### Computed values of longitudinal speed of sound, Debye temperature and formation energy for crystals that contain copper

In the table I have put together the longitudinal speed of sound, Debye temperature and formation energy of 8 crystals that contain copper. I calculated every value myself in the unnamed code at the r2SCAN level.

| crystal | structure | longitudinal speed of sound (km/s) | elastic Debye temperature (K) | formation energy (eV/atom) |
|---|---|---|---|---|
| CuAg2Sn | I-4m2 | 3.6 | 186.79 | 0.1107 |
| Cu2GeTe3 | Imm2 | 3.8 | 227.52 | -0.1192 |
| Ti3Co4Cu | R-3m | 5.9 | 362.00 | -0.2392 |
| Ga2CuAgTe2Se2 | C2 | 3.9 | 223.10 | -0.4228 |
| Ga2CuAgTeSe3 | P1 | 4.0 | 233.16 | -0.4833 |
| In4Cu4TeSe3S4 | P1 | 4.2 | 245.21 | -0.5330 |
| Ga2CuAgSe4 | I-4 | 4.1 | 243.05 | -0.5474 |
| ScIn2Cu3O6 | C2/m | 5.8 | 374.13 | -1.7331 |

At the top of the range for formation energy is CuAg2Sn with 0.1107 eV/atom, and at the bottom is ScIn2Cu3O6 with -1.7331 eV/atom. When I compared the formation energy with the Debye temperature, a higher formation energy was most of the time linked to a lower Debye temperature. For Ti3Co4Cu and Ga2CuAgTeSe3, the relation is reversed. The formation energy of Ti3Co4Cu is higher (-0.2392 eV/atom against -0.4833 eV/atom), but its Debye temperature is higher (362.00 K against 233.16 K).